Films with (11-20) faces compared by ionisation energy, minimum direct gap and electron affinity

The table below lists the ionisation energy, minimum direct gap and electron affinity of 12 films with (11-20) faces, as calculated with LDA in VASP. The structures used here are those obtained from a previous relaxation with HSE06.

| crystal | crystal structure | film | ionisation energy (eV) | minimum direct gap (eV) | electron affinity (eV) |
|---|---|---|---|---|---|
| ScBN2(11-20) | P3m1 | 6.1 Å | 3.1 | 1.3 | 1.84 |
| BaAgP(11-20) | P6_3/mmc | 11.1 Å | 3.7 | 0.2 | 3.54 |
| CaCu2S2(11-20) | P-3m1 | 11.5 Å | 4.3 | 1.0 | 3.26 |
| SrMg2As2(11-20) | P-3m1 | 17.6 Å | 4.5 | 1.2 | 3.30 |
| ScInSe2(11-20) | R3m | 9.6 Å | 4.9 | 0.9 | 4.13 |
| AlInSbAs(11-20) | P3m1 | 17.3 Å | 5.0 | 0.4 | 4.56 |
| CdCN2(11-20) | R-3m | 15.9 Å | 5.3 | 2.2 | 3.17 |
| ZnAl4As4Se(11-20) | R3m | 8.0 Å | 5.6 | 1.4 | 4.35 |
| In2S3(11-20) | R-3c | 9.9 Å | 6.3 | 0.5 | 5.82 |
| ZnSiO3(11-20) | R-3 | 4.8 Å | 7.2 | 2.7 | 4.46 |
| GaBiTeO6(11-20) | P312 | 10.4 Å | 7.3 | 2.3 | 5.14 |
| SrTa2O6(11-20) | P-31m | 10.6 Å | 7.9 | 4.2 | 3.72 |

The table shows a broad tendency for the ionisation energy to follow the electron affinity: where the electron affinity is larger, the ionisation energy is usually higher too. AlInSbAs(11-20) departs from this tendency. Its electron affinity is larger than that of SrTa2O6(11-20) (4.56 eV against 3.72 eV), yet its ionisation energy is lower (5.0 eV against 7.9 eV).